Computed transverse speed of sound, longitudinal speed of sound and elastic constant C13 of selected crystals that contain oxygen

Here we collect calculated transverse speed of sound, longitudinal speed of sound and elastic constant C13 for 10 crystals that contain oxygen. The calculations used PBE and were run in VASP 6.6.1.

| crystal | structure | transverse speed of sound (km/s) | longitudinal speed of sound (km/s) | C13 (GPa) |
|---|---|---|---|---|
| PdO | P4_2/mmc | 2.113 | 5.09 | 141.6 |
| SnSiO4 | I4_1/amd | 3.979 | 7.50 | 134.1 |
| Hf2CO | R-3m | 2.957 | 5.25 | 125.7 |
| ScAlIn2O6 | P-6m2 | 3.564 | 6.89 | 104.6 |
| KLaZr2O6 | P4/mmm | 3.967 | 7.10 | 93.6 |
| Sr2TiPbO6 | P4mm | 2.644 | 4.75 | 62.6 |
| CO2 | P4_12_12 | 6.541 | 9.87 | 59.0 |
| CaNbAsO6 | P312 | 3.311 | 6.22 | 51.1 |
| La2SnPbO6 | R-3 | 2.395 | 4.45 | 37.5 |
| CaTiSeO2 | P4/mmm | 3.923 | 6.81 | 29.5 |

The longitudinal speed of sound and the transverse speed of sound tend to go together in this table: a higher longitudinal speed of sound usually comes with a higher transverse speed of sound. PdO and Sr2TiPbO6 go against this trend. PdO has the higher longitudinal speed of sound of the two (5.09 km/s against 4.75 km/s), yet its transverse speed of sound (2.113 km/s) is lower than that of Sr2TiPbO6 (2.644 km/s).